Calculated minimum direct gap, electron affinity and ionisation energy of films that contain nitrogen

For 10 films that contain nitrogen, the minimum direct gap, electron affinity and ionisation energy were calculated with TPSS, using VASP 6.6.1, and are summarised in the table. Relaxation of the structures had been carried out beforehand with PBE.

| crystal | crystal structure | film | minimum direct gap (eV) | electron affinity (eV) | ionisation energy (eV) |
|---|---|---|---|---|---|
| NbN(110) | I4_1md | 7.2 Å | 0.209 | 2.50 | 2.676 |
| SrSnN2(100) | P4/nmm | 8.0 Å | 0.301 | 3.39 | 3.637 |
| AlGaIn2N4(11-20) | P3m1 | 8.4 Å | 0.842 | 4.43 | 5.271 |
| HgGeAsN(11-20) | P3m1 | 7.7 Å | 1.094 | 4.18 | 5.189 |
| Ga4AsP2N(100) | – | 8 Å, N at the surface | 1.467 | 3.90 | 5.366 |
| HfGeN2O(010) | Cc | 12.5 Å | 1.970 | 2.55 | 4.519 |
| Al2Ga3SbN6(100) | – | 10 Å, Sb at the surface | 2.384 | 2.85 | 5.140 |
| GaAlN2(100) | – | 10 Å, Al at the surface | 2.401 | 3.43 | 5.832 |
| MgSiN2(110) | I-42d | 8.2 Å | 2.719 | 2.70 | 5.287 |
| AlN(10-10) | wurtzite | 13.5 Å | 2.899 | 2.82 | 5.613 |

On the whole, the ionisation energy is higher where the minimum direct gap is larger, although the tendency is not strict. One departure from this is found for HfGeN2O(010) compared with AlGaIn2N4(11-20). The minimum direct gap is larger for HfGeN2O(010) (1.970 eV against 0.842 eV), but the ionisation energy is lower (4.519 eV against 5.271 eV). Of the crystals listed, AlN(10-10) has the largest minimum direct gap, at 2.899 eV, and NbN(110) the smallest, at 0.209 eV.